Survey of mean nearest-neighbour distance, density and maximum zone-centre phonon frequency without LO shift across crystals that contain caesium

We consider 16 crystals that contain caesium. Their mean nearest-neighbour distance, density and maximum zone-centre phonon frequency without LO shift were computed in the chgnet package at the CHGNet 0.3.0 level and are listed below.

\begin{tabular}{lrrrr}
\hline
crystal & structure & mean nearest-neighbour distance (Å) & density (g/cm³) & max. phonon at Γ, no LO shift (cm⁻¹) \\
\hline
CsPbI3 & cubic perovskite & 3.4704 & 4.545 & 76.95 \\
Cs2AuPtF6 & Fm-3m & 2.3337 & 6.499 & 531.07 \\
Cs2PtC2 & P-3m1 & 2.2716 & 5.176 & 1696.67 \\
CsGeI3 & cubic perovskite & 3.2578 & 4.468 & 61.08 \\
CsGeBr3 & cubic perovskite & 3.0320 & 4.210 & 68.48 \\
CsK3Cl4 & Pm-3m & 3.2827 & 2.300 & 163.41 \\
CsGeCl3 & cubic perovskite & 2.8989 & 3.374 & 90.37 \\
CsPbBr3 & cubic perovskite & 3.2633 & 4.397 & 97.16 \\
CsYWMoO8 & P3m1 & 1.9681 & 3.813 & 928.73 \\
CsInWMoO8 & P3m1 & 1.9615 & 4.119 & 918.14 \\
CsAu & CsCl type & 3.8201 & 6.382 & 26.18 \\
CsPbF3 & cubic perovskite & 2.6594 & 5.564 & 112.17 \\
CsPbCl3 & cubic perovskite & 3.1092 & 3.914 & 85.06 \\
Cs2SiF6 & Fm-3m & 2.0596 & 3.697 & 677.61 \\
CsGaTc2O6 & P4/mmm & 2.0028 & 6.037 & 608.14 \\
CsScMo2O8 & P-3m1 & 1.9486 & 3.243 & 931.98 \\
\hline
\end{tabular}

An inverse trend is visible. Crystals with a higher maximum zone-centre phonon frequency without LO shift mostly show a smaller mean nearest-neighbour distance. CsK3Cl4 is an exception. Its maximum zone-centre phonon frequency without LO shift is higher than that of CsGeBr3 (163.41 cm⁻¹ against 68.48 cm⁻¹). Yet its mean nearest-neighbour distance, 3.2827 Å, is larger than that of CsGeBr3, 3.0320 Å.

Cs2PtC2 and CsInWMoO8 also run against the tendency. With 1696.67 cm⁻¹, the maximum zone-centre phonon frequency without LO shift of Cs2PtC2 is higher than the 918.14 cm⁻¹ of CsInWMoO8. The mean nearest-neighbour distance of Cs2PtC2, at 2.2716 Å, is larger than that of CsInWMoO8, at 1.9615 Å. In the series CsPbF3 112.17 cm⁻¹, CsPbCl3 85.06 cm⁻¹, CsPbBr3 97.16 cm⁻¹, CsPbI3 76.95 cm⁻¹, one element is replaced by the next one down its group. The maximum zone-centre phonon frequency without LO shift neither rises nor falls all the way. The maximum zone-centre phonon frequency without LO shift reaches its maximum for Cs2PtC2 and its minimum for CsAu. The two values are 1696.67 cm⁻¹ and 26.18 cm⁻¹. We may divide the table into two groups. The 3 crystals that contain molybdenum have a mean maximum zone-centre phonon frequency without LO shift of 926.28 cm⁻¹. The others have one of 330.33 cm⁻¹.